## Volume per atom, maximum zone-centre phonon frequency without LO shift and minimum direct gap across a set of crystals of four elements

We calculated the volume per atom, maximum zone-centre phonon frequency without LO shift and minimum direct gap of 21 crystals of four elements with PBEsol, running the calculations in the unnamed plane-wave code. The table gathers the results.

<table>
<tr><th>crystal</th><th>structure</th><th>volume per atom (Å³)</th><th>max. phonon at Γ, no LO shift (cm⁻¹)</th><th>minimum direct gap (eV)</th></tr>
<tr><td>MgCd5Te4Se2</td><td>P3m1</td><td>31.9</td><td>269.09</td><td>0.4</td></tr>
<tr><td>Al2CuAgTe4</td><td>I-42m</td><td>28.3</td><td>335.76</td><td>0.6</td></tr>
<tr><td>LiIn2AgTe4</td><td>I-4</td><td>32.7</td><td>325.27</td><td>0.8</td></tr>
<tr><td>Li2HgSiTe4</td><td>I-42m</td><td>29.6</td><td>374.11</td><td>0.9</td></tr>
<tr><td>Mg2GaCuSe4</td><td>I-42m</td><td>23.7</td><td>301.67</td><td>0.9</td></tr>
<tr><td>AlInAsP</td><td>Pmm2</td><td>24.0</td><td>399.39</td><td>1.0</td></tr>
<tr><td>ScInCdO4</td><td>R3m</td><td>13.6</td><td>575.07</td><td>1.3</td></tr>
<tr><td>HfZnCu2Se4</td><td>I-4</td><td>22.4</td><td>236.44</td><td>1.4</td></tr>
<tr><td>Al2GaInP4</td><td>P-4m2</td><td>21.5</td><td>451.59</td><td>1.6</td></tr>
<tr><td>ScVPb2O6</td><td>Amm2</td><td>13.4</td><td>813.60</td><td>2.2</td></tr>
<tr><td>LiTa2AgO6</td><td>R3</td><td>11.4</td><td>900.15</td><td>2.3</td></tr>
<tr><td>Ba2ZrTiO6</td><td>Fm-3m</td><td>13.5</td><td>778.83</td><td>2.4</td></tr>
<tr><td>ScInC3N6</td><td>R3c</td><td>13.8</td><td>2230.12</td><td>2.7</td></tr>
<tr><td>BaHf2SnO6</td><td>P4/mmm</td><td>14.1</td><td>805.26</td><td>2.9</td></tr>
<tr><td>Ba2LaNbO6</td><td>C2/m</td><td>15.8</td><td>752.26</td><td>3.3</td></tr>
<tr><td>BaSrZr2O6</td><td>R3m</td><td>14.4</td><td>819.09</td><td>3.3</td></tr>
<tr><td>ScAl2GaN4</td><td>Pm</td><td>11.6</td><td>712.81</td><td>3.3</td></tr>
<tr><td>SrZr2PbO6</td><td>I-42m</td><td>13.8</td><td>788.67</td><td>3.4</td></tr>
<tr><td>BaZr2PbO6</td><td>P4/mmm</td><td>14.4</td><td>738.05</td><td>3.4</td></tr>
<tr><td>NaLaZr2O6</td><td>Imm2</td><td>13.3</td><td>779.61</td><td>3.8</td></tr>
<tr><td>Mg2HfSiO6</td><td>R3</td><td>10.0</td><td>704.44</td><td>4.9</td></tr>
</table>

Of all the crystals listed, ScInC3N6 has the highest maximum zone-centre phonon frequency without LO shift and HfZnCu2Se4 the lowest maximum zone-centre phonon frequency without LO shift, with 2230.12 cm⁻¹ and 236.44 cm⁻¹. There is a tendency here, though not a strict law. A larger volume per atom generally goes with a lower maximum zone-centre phonon frequency without LO shift. BaSrZr2O6 and Mg2HfSiO6 run against this tendency. BaSrZr2O6 has the larger volume per atom of the two (14.4 Å³ and 10.0 Å³), while its maximum zone-centre phonon frequency without LO shift is higher (819.09 cm⁻¹ and 704.44 cm⁻¹). A second case worth looking at involves BaHf2SnO6 and ScAl2GaN4. Here BaHf2SnO6 has the larger volume per atom, with 14.1 Å³ against 11.6 Å³ for ScAl2GaN4. Its maximum zone-centre phonon frequency without LO shift, however, is higher, at 805.26 cm⁻¹ compared with 712.81 cm⁻¹ for ScAl2GaN4. Compare ScInCdO4 and ScInC3N6. Their volume per atom is almost identical (13.6 Å³ and 13.8 Å³), while their maximum zone-centre phonon frequency without LO shift differs clearly (575.07 cm⁻¹ and 2230.12 cm⁻¹). A mean maximum zone-centre phonon frequency without LO shift of 1082.90 cm⁻¹ for the 4 crystals that contain scandium stands against 574.10 cm⁻¹ for all the others. These calculations do not settle whether all of the crystals can be made. Some of them have so far only been studied on paper.